Distance to the site's neighbours and change in volume per atom: results for point defects in crystals that contain zinc

The table below lists distance to the site's neighbours and change in volume per atom for 18 point defects in crystals that contain zinc, calculated with r2SCAN in the unnamed plane-wave code.

```
crystal       crystal structure                      defect  mean distance to neighbours (Å)  change in volume (%)
K4ZnP2                     R-3m  Sr-doped, cell of 28 atoms                            3.623                 -1.15
LaZn                  CsCl type  Sr-doped, cell of 32 atoms                            3.306                  0.53
ZnHgSeS                    Pmm2   I-doped, cell of 32 atoms                            2.942                  3.03
ZnCdTe2                    P3m1                      25% In                            2.925                  1.86
Zn4Hg3Te5Se2                R3m  Ga-doped, cell of 42 atoms                            2.684                  1.22
Ba3Zn2Au2P4               P-3m1  Hg-doped, cell of 44 atoms                            2.678                  0.70
ZnCu2GeTe4                I-42m  Al-doped, cell of 32 atoms                            2.646                  0.96
ZnIn2SnAs4                I-42m  Ge-doped, cell of 32 atoms                            2.580                  0.02
MnZnNi6                  P4/mmm  Cu-doped, cell of 32 atoms                            2.483                 -0.28
Cu2ZnSnSe4                  I-4  Mn-doped, cell of 32 atoms                            2.479                 -1.45
ZnS                 zinc blende  Sc-doped, cell of 54 atoms                            2.476                  1.36
Zn5CdO6                    P3m1                     16.7% P                            2.319                  8.72
MgZn3O4                      Cm  Sn-doped, cell of 48 atoms                            2.205                  2.03
MgZnO2                     P3m1  In-doped, cell of 36 atoms                            2.094                  2.53
ZnSnF6                      R-3  Pb-doped, cell of 32 atoms                            2.074                  1.04
ZnSiN2                    I-42d  Li-doped, cell of 32 atoms                            2.073                 -0.09
ZnCdO2                    P-4m2  Mg-doped, cell of 32 atoms                            1.979                  0.03
MgZn5O6                    P3m1  Al-doped, cell of 36 atoms                            1.795                 -0.01
```

No clear link between change in volume per atom and distance to the site's neighbours appears in these data. Averaged over the 3 crystals that contain cadmium, change in volume per atom is 3.54 %. Over the other crystals it is 0.70 %.